Calculated effective hole mass, mean nearest-neighbour distance and minimum direct gap of crystals that contain gallium

The following 8 crystals that contain gallium were calculated with PBEsol in VASP, and the table gives their effective hole mass, mean nearest-neighbour distance and minimum direct gap.

```
crystal      structure  hole mass (mₑ)  mean nearest-neighbour distance (Å)  minimum direct gap (eV)
AlGa5P6           P31m            0.28                                2.353                     1.42
Al2Ga3P5          Imm2            0.26                                2.358                     1.58
Al2Ga4SbP5          Pm            0.27                                2.376                     0.50
Ga3As2P           Pmm2            0.12                                2.398                     0.81
Sc2GaInO6        P-3m1            0.68                                2.062                     2.12
GaBN2            P-4m2            0.54                                1.703                     3.49
YScGa2N4           I-4            1.92                                2.019                     2.69
Y4Sc2GaInN8         Cm            0.56                                2.267                     0.84
```

The minimum direct gap and the mean nearest-neighbour distance broadly move in opposite directions: a larger minimum direct gap usually comes with a smaller mean nearest-neighbour distance. A counterexample is Al2Ga3P5 against Y4Sc2GaInN8: its minimum direct gap is larger (1.58 eV against 0.84 eV), but its mean nearest-neighbour distance of 2.358 Å is larger than the 2.267 Å of Y4Sc2GaInN8. Of the crystals listed, Ga3As2P has the largest mean nearest-neighbour distance, at 2.398 Å, and GaBN2 the smallest, at 1.703 Å.